A comparison of mean nearest-neighbour distance and band gap among films with (010) faces

For each of 15 films with (010) faces, we calculated the mean nearest-neighbour distance and band gap with r2SCAN, using VASP 6.6.1.

\begin{tabular}{lrrrr}
\hline
crystal & crystal structure & film & mean nearest-neighbour distance (Å) & band gap (eV) \\
\hline
Ga3InAs2P2(010) & Cm & 10.0 Å & 2.39 & 1.2 \\
TiMo(010) & Cmmm & 6.9 Å & 2.67 & 0.0 \\
ZrGeO4(010) & P2\_1/c & 7.0 Å & 1.87 & 3.4 \\
Si2GeN4(010) & P2\_1/m & 4.4 Å & 1.69 & 0.9 \\
Al4AsP3(010) & Cm & 5.9 Å & 2.35 & 0.7 \\
NiSi(010) & Pmmn & 11.4 Å & 2.30 & 0.0 \\
TiSiO4(010) & Cmmm & 12.6 Å & 1.80 & 1.5 \\
KSeCN(010) & Pbcm & 10.0 Å & 1.75 & 4.3 \\
TaNbAs4(010) & Cm & 10.1 Å & 2.56 & 0.0 \\
TiAl2(010) & Pmmn & 7.5 Å & 2.76 & 0.0 \\
ZrHfN2(010) & C2/m & 4.7 Å & 2.10 & 0.0 \\
Hf3Ti2C5(010) & Immm & 9.0 Å & 2.20 & 0.0 \\
Ag2SO4(010) & Fddd & 14.2 Å & 1.73 & 1.7 \\
KCSN(010) & Pbcm & 13.1 Å & 1.71 & 4.7 \\
NiPtSi2(010) & Pmc2\_1 & 11.6 Å & 2.31 & 0.0 \\
\hline
\end{tabular}

Sorting the table by band gap shows the mean nearest-neighbour distance mostly decreasing as the band gap increases. The rule does not hold for every pair. Although Ga3InAs2P2(010) has the larger band gap (1.2 eV, compared with 0.0 eV for ZrHfN2(010)), its mean nearest-neighbour distance of 2.39 Å is larger than the 2.10 Å of ZrHfN2(010). ZrGeO4(010) and Si2GeN4(010) also go against the tendency: ZrGeO4(010) has the larger band gap (3.4 eV against 0.9 eV), yet its mean nearest-neighbour distance is larger than that of Si2GeN4(010) (1.87 Å against 1.69 Å). Among the crystals that contain carbon, 3 in number, the mean band gap is 3.0 eV, against 0.8 eV among the others.